Chlorine-doped crystals and their change in volume per atom, distance to the site's neighbours, substitution energy and maximum gap near the Fermi level

Here are 8 chlorine-doped crystals, and for each one we've got the change in volume per atom, distance to the site's neighbours, substitution energy and maximum gap near the Fermi level, computed with PBE using CP2K 2026.2.

<table>
<tr><th>crystal</th><th>crystal structure</th><th>defect</th><th>change in volume (%)</th><th>mean distance to neighbours (Å)</th><th>substitution energy (eV)</th><th>max. gap near the Fermi level (eV)</th></tr>
<tr><td>Ge2SnTe2Se</td><td>P3m1</td><td>Cl-doped, cell of 24 atoms</td><td>-0.836</td><td>2.8632</td><td>0.1</td><td>0.3</td></tr>
<tr><td>PbS</td><td>I4/mmm</td><td>Cl-doped, −0.5% biaxial strain in the (001) plane, cell of 32 atoms</td><td>0.428</td><td>3.1169</td><td>-0.2</td><td>0.2</td></tr>
<tr><td>Pb3SeS2</td><td>I4/mmm</td><td>Cl-doped, cell of 30 atoms</td><td>1.174</td><td>3.2078</td><td>-0.3</td><td>0.4</td></tr>
<tr><td>Sr2ZrTiO6</td><td>I4/m</td><td>Cl-doped, cell of 40 atoms</td><td>3.169</td><td>2.4385</td><td>3.7</td><td>2.6</td></tr>
<tr><td>La2O3</td><td>P-3m1</td><td>Cl-doped, cell of 30 atoms</td><td>3.900</td><td>2.7755</td><td>4.6</td><td>3.5</td></tr>
<tr><td>SiGeO4</td><td>C2</td><td>Cl-doped, cell of 36 atoms</td><td>4.795</td><td>2.2544</td><td>4.9</td><td>3.8</td></tr>
<tr><td>SnSiO4</td><td>Cmmm</td><td>Cl-doped, cell of 24 atoms</td><td>8.079</td><td>2.1782</td><td>5.7</td><td>0.5</td></tr>
<tr><td>Mg3CdO4</td><td>P4/mmm</td><td>Cl-doped, −1% biaxial strain in the (001) plane, cell of 32 atoms</td><td>12.274</td><td>2.5629</td><td>4.2</td><td>0.5</td></tr>
</table>

Of all the crystals listed, Cl-doped SnSiO4 comes out with the highest substitution energy, 5.7 eV, while Cl-doped Pb3SeS2 has the lowest, -0.3 eV. Crystals with a larger distance to the site's neighbours mostly have a lower substitution energy. Cl-doped La2O3 and Cl-doped Sr2ZrTiO6 don't follow the trend. The distance to the site's neighbours of Cl-doped La2O3 is 2.7755 Å, that of Cl-doped Sr2ZrTiO6 2.4385 Å, yet Cl-doped La2O3 has the higher substitution energy: 4.6 eV against 3.7 eV. Of the crystals listed, 5 contain oxygen. Their substitution energy averages 4.6 eV, against -0.1 eV for the remaining ones.

All defects are taken as neutral. Their energies refer to exchanging atoms with the pure elements.